For 13 crystals that contain nitrogen, the density and volume per atom were calculated with rev-vdW-DF2 using CP2K. The results are given in the table below. The values of mean atomic mass were taken from the formulas and were not part of the computed results.

```
crystal	density (g/cm³)	volume per atom (Å³)	mean atomic mass (u)
BN (P6_3/mmc)	2.3	9.0	12.4
Al2PN (P-6m2)	2.5	16.8	24.7
BNO4 (I-4)	3.0	8.1	14.8
Ca2CdC3N6 (C2/m)	3.0	14.2	26.1
AlB3N4 (P-43m)	3.4	7.1	14.4
GaAl3N4 (Pm)	3.9	10.9	25.8
Sr3SbN (Pm-3m)	4.7	28.2	79.7
Al3InSb3N (R3m)	4.7	25.3	71.9
Al3In2B3N8 (Pm)	4.8	9.9	28.4
ZnSnN2 (Pna2_1)	6.3	14.1	53.0
GaInN2 (R3m)	6.3	14.0	53.1
La3InN (Pm-3m)	6.6	27.3	109.1
ZrHfN2 (P4/mmm)	10.4	11.8	74.4
```

The volume per atom was largest for Sr3SbN (28.2 Å³) and smallest for AlB3N4 (7.1 Å³). A tendency was seen for the mean atomic mass to be higher in crystals with a larger volume per atom. The trend was broken by Al2PN and ZrHfN2: although the volume per atom was larger for Al2PN (16.8 Å³) than for ZrHfN2 (11.8 Å³), the mean atomic mass of Al2PN was lower, at 24.7 u against 74.4 u. Averaged over the 4 crystals that contain boron, the volume per atom was 8.5 Å³, whereas the average over the rest was 18.1 Å³. These calculations did not establish whether every crystal listed can be synthesised. Some are known only as hypothetical structures.